# Calculated defect formation energy, outward shift of the neighbours and maximum shift of a host atom of point defects in crystals that contain arsenic

The table that follows gathers 15 point defects in crystals that contain arsenic together with their defect formation energy, outward shift of the neighbours and maximum shift of a host atom. The values are not measured but calculated, with PET-OMat-S as implemented in UPET.

| crystal | crystal structure | defect | defect formation energy (eV) | mean outward shift of neighbours (Å) | max. shift of a host atom (Å) |
|---|---|---|---|---|---|
| Al7As3P4 | R3m | As vacancy (site 3 of 3), cell of 41 atoms | 3.5 | -0.18 | 0.27 |
| Ga3AsP2 | Cm | Ga vacancy (site 4 of 6), cell of 35 atoms | 3.5 | -0.21 | 0.30 |
| Al5AsP2N2 | R3m | N vacancy (site 1 of 2), cell of 29 atoms | 3.2 | 0.15 | 0.94 |
| GaAlAs2 | P3m1 | As vacancy (next to 1 Al and 3 Ga), +2.4% biaxial strain in the (0001) plane, cell of 31 atoms | 3.1 | -0.10 | 0.46 |
| Al4SbAs3 | P-42m | Al-on-As antisite (site 2 of 2), +1.5% biaxial strain in the (001) plane, cell of 64 atoms | 3.0 | 0.08 | 0.19 |
| Al2SbAs | P-4m2 | Al vacancy (next to 2 As and 2 Sb), cell of 31 atoms | 2.9 | -0.20 | 0.20 |
| Al2Ga4As5N | Pm | As vacancy (site 2 of 5), cell of 23 atoms | 2.6 | -0.15 | 0.52 |
| AlGa2As2P | P3m1 | As-on-Ga antisite (next to 4 As), cell of 24 atoms | 1.9 | 0.12 | 0.16 |
| GaIn2As2P | P3m1 | P-on-Ga antisite, cell of 24 atoms | 1.8 | -0.03 | 0.18 |
| In3AsP2 | P3m1 | As-on-In antisite (next to 3 As and 1 P), cell of 24 atoms | 1.4 | -0.04 | 0.07 |
| Na2MnCoAs2 | P-4m2 | Mn vacancy, cell of 23 atoms | 0.5 | -0.19 | 0.26 |
| Ga2In2SbAs3 | Cm | Sb-on-As antisite (site 2 of 3), cell of 32 atoms | 0.4 | 0.13 | 0.13 |
| SrFe2As2 | I4/mmm | Fe vacancy, cell of 24 atoms | 0.2 | -0.16 | 0.18 |
| In3Sb2As | P3m1 | As-on-Sb antisite (site 1 of 2), cell of 24 atoms | -0.2 | -0.12 | 0.14 |
| Ga2InAsP2 | Imm2 | Ga-on-In antisite, cell of 30 atoms | -0.3 | -0.13 | 0.14 |

A larger maximum shift of a host atom goes, in most cases, with a higher defect formation energy. A counterexample: the As vacancy in Al2Ga4As5N (maximum shift of a host atom 0.52 Å, defect formation energy 2.6 eV) and the As vacancy in Al7As3P4 (maximum shift of a host atom 0.27 Å, defect formation energy 3.5 eV). The maximum shift of a host atom of the As vacancy in Al2Ga4As5N is larger, yet its defect formation energy is lower.